## Calculated density of states near the Fermi level and maximum atomic spin moment for point defects in crystals that contain silicon

The values of density of states near the Fermi level and maximum atomic spin moment shown here for 10 point defects in crystals that contain silicon were obtained from calculations with LDA, run in VASP.

| crystal | crystal structure | defect | DOS within 0.4 eV of the Fermi level (states/eV per atom) | max. spin moment of an atom (μB) |
|---|---|---|---|---|
| Fe2SiO4 | spinel | Nb-doped, cell of 28 atoms | 0.4 | 3.4 |
| MnCo2Si | Heusler | 6.25% Fe | 0.5 | 2.8 |
| Fe11Si5 | Pm-3m | 20% Sb | 0.9 | 2.5 |
| Fe3Si | Fm-3m | As-doped, cell of 32 atoms | 1.0 | 2.3 |
| MnFeCoSi | F-43m | Mn-on-Co antisite, cell of 32 atoms | 1.1 | 2.2 |
| Fe5SiB2 | I4/mcm | 5% Mn | 1.1 | 1.6 |
| WSi2 | I4/mmm | 25% Cr | 0.6 | 1.4 |
| SiGe2Sn | P3m1 | V-doped, +2% biaxial strain in the (0001) plane, cell of 36 atoms | 0.2 | 1.1 |
| CeIr2Si2 | P4/nmm | Ge-doped, cell of 30 atoms | 1.1 | 0.1 |
| CoSi | CsCl type | 12.5% In | 0.8 | 0.0 |

In maximum atomic spin moment, the table spans from CoSi with 12.5% In, at 0.0 μB, up to Nb-doped Fe2SiO4, at 3.4 μB. No clear connection between density of states near the Fermi level and maximum atomic spin moment can be seen among these crystals. Of the crystals in the table, 5 contain iron. Their mean maximum atomic spin moment is 2.4 μB, against 1.1 μB for the others.